Calculated maximum zone-centre phonon frequency without LO shift, mean nearest-neighbour distance and Fermi velocity of crystals of two elements

I ran BLYP calculations in SIESTA 5.4.2 for 11 crystals of two elements, and the table gives the resulting maximum zone-centre phonon frequency without LO shift, mean nearest-neighbour distance and Fermi velocity.

| crystal | structure | max. phonon at Γ, no LO shift (cm⁻¹) | mean nearest-neighbour distance (Å) | mean Fermi velocity (×10⁵ m/s) |
|---|---|---|---|---|
| VB2 | P6/mmm | 866.1 | 1.945 | 4.46 |
| MoP | WC type | 372.9 | 2.507 | 5.42 |
| Li3Ag | Fm-3m | 364.1 | 2.801 | 7.59 |
| Ti3Ag | Cu3Au type | 209.3 | 2.929 | 1.66 |
| TiRu | CsCl type | 186.4 | 2.706 | 6.16 |
| Ti3Au | Cu3Au type | 221.0 | 2.915 | 1.70 |
| TaC | rock salt | 498.4 | 2.263 | 9.03 |
| HfTi3 | P4/mmm | 201.3 | 2.946 | 2.68 |
| TiCo | CsCl type | 209.3 | 2.611 | 3.17 |
| TiPt | CsCl type | 98.5 | 2.792 | 3.56 |
| MoN | WC type | 447.4 | 2.220 | 5.62 |

On the whole, the mean nearest-neighbour distance runs against the maximum zone-centre phonon frequency without LO shift: where the maximum zone-centre phonon frequency without LO shift is higher, the mean nearest-neighbour distance is usually smaller. This does not hold for Ti3Ag and TiPt. Although the maximum zone-centre phonon frequency without LO shift of Ti3Ag is higher (209.3 cm⁻¹ compared with 98.5 cm⁻¹), its mean nearest-neighbour distance is larger (2.929 Å compared with 2.792 Å). The mean nearest-neighbour distance ranges from 1.945 Å for VB2 to 2.946 Å for HfTi3.